### Table of films that contain gallium with their mean nearest-neighbour distance, electron affinity, surface energy and minimum direct gap

I calculated the mean nearest-neighbour distance, electron affinity, surface energy and minimum direct gap for 10 films that contain gallium with PBE, using the unnamed code, and put the results in the table below.

| crystal | crystal structure | film | mean nearest-neighbour distance (Å) | electron affinity (eV) | surface energy (J/m²) | minimum direct gap (eV) |
|---|---|---|---|---|---|---|
| Ga3Sb2P(010) | Imm2 | 12.7 Å | 2.488 | 4.27 | 0.44 | 0.34 |
| Ga4SbAsP2(11-20) | R3m | 10.2 Å | 2.421 | 4.14 | 0.50 | 0.82 |
| GaAlSb2(11-20) | R3m | 8.8 Å | 2.679 | 3.96 | 0.49 | 1.02 |
| Ga3InP4(11-20) | P3m1 | 5.9 Å | 2.378 | 4.45 | 0.62 | 1.17 |
| Al2Ga2InSb5(11-20) | R3m | 4.5 Å | 2.664 | 3.79 | 0.36 | 1.34 |
| Al2Ga3Sb5(11-20) | R3m | 4.4 Å | 2.641 | 3.80 | 0.39 | 1.36 |
| GaP(10-10) | wurtzite | 13.5 Å | 2.349 | 3.86 | 0.64 | 1.50 |
| GaAlN2(11-20) | P3m1 | 7.9 Å | 1.872 | 3.64 | 1.91 | 2.04 |
| Ga2AsN(11-20) | R3m | 3.6 Å | 2.011 | 3.51 | 0.12 | 2.16 |
| LuGaO3(11-20) | R3c | 5.4 Å | 1.968 | 3.76 | 0.99 | 2.53 |

The largest electron affinity here belongs to Ga3InP4(11-20), at 4.45 eV. The smallest electron affinity belongs to Ga2AsN(11-20), at 3.51 eV. Going up in minimum direct gap, the electron affinity mostly goes down: a larger minimum direct gap tends to come with a smaller electron affinity. Ga3InP4(11-20) doesn't fit that tendency. Its minimum direct gap is larger than that of Ga4SbAsP2(11-20) (1.17 eV against 0.82 eV), yet its electron affinity is larger (4.45 eV against 4.14 eV). Taking the 4 crystals that contain phosphorus as one group, their mean electron affinity is 4.18 eV, while the other crystals average 3.74 eV.